Mean nearest-neighbour distance and density of crystals that contain tin

The following table gives the mean nearest-neighbour distance and density for 11 crystals that contain tin. The values are results of HSE12s calculations run in the unnamed plane-wave code. The column for mean atomic mass requires no calculation, since it is determined by the chemical formula.

<table>
<tr><th>crystal</th><th>structure</th><th>mean nearest-neighbour distance (Å)</th><th>density (g/cm³)</th><th>mean atomic mass (u)</th></tr>
<tr><td>Ag5Sn</td><td>R32</td><td>2.958</td><td>9.725</td><td>110</td></tr>
<tr><td>Ag8Sn</td><td>I4/mmm</td><td>2.924</td><td>9.815</td><td>109</td></tr>
<tr><td>Ag7AuSn</td><td>Imm2</td><td>2.921</td><td>10.753</td><td>119</td></tr>
<tr><td>Ag2Au6Sn</td><td>Imm2</td><td>2.918</td><td>15.395</td><td>168</td></tr>
<tr><td>Pt7Sn</td><td>Fm-3m</td><td>2.803</td><td>19.782</td><td>186</td></tr>
<tr><td>Rh7Sn</td><td>Fm-3m</td><td>2.708</td><td>12.408</td><td>105</td></tr>
<tr><td>CaCu2Sn2</td><td>C2/m</td><td>2.700</td><td>6.210</td><td>81</td></tr>
<tr><td>Cu4PdSn</td><td>C2</td><td>2.674</td><td>9.361</td><td>80</td></tr>
<tr><td>Cu4AuSn</td><td>C2</td><td>2.653</td><td>10.720</td><td>95</td></tr>
<tr><td>Cu4AgSn</td><td>C2</td><td>2.642</td><td>9.004</td><td>80</td></tr>
<tr><td>Cu2ZnSnS4</td><td>I-4</td><td>2.354</td><td>4.488</td><td>55</td></tr>
</table>

The crystals Pt7Sn and Cu2ZnSnS4 mark the two ends of the range in density, with 19.782 g/cm³ and 4.488 g/cm³, respectively. As a rule, though not without exceptions, a higher mean atomic mass is accompanied by a higher density. The trend does not hold for all pairs. The mean atomic mass of Ag5Sn is higher than that of Rh7Sn (110 u against 105 u), but its density is lower (9.725 g/cm³ against 12.408 g/cm³). Ag5Sn is less dense than Rh7Sn even though its atoms are heavier. The reason is that they take up more room, with a volume per atom of 18.73 Å³ against 14.04 Å³. The 5 crystals that contain copper have a mean density of 7.957 g/cm³, compared with 12.980 g/cm³ for the remaining ones.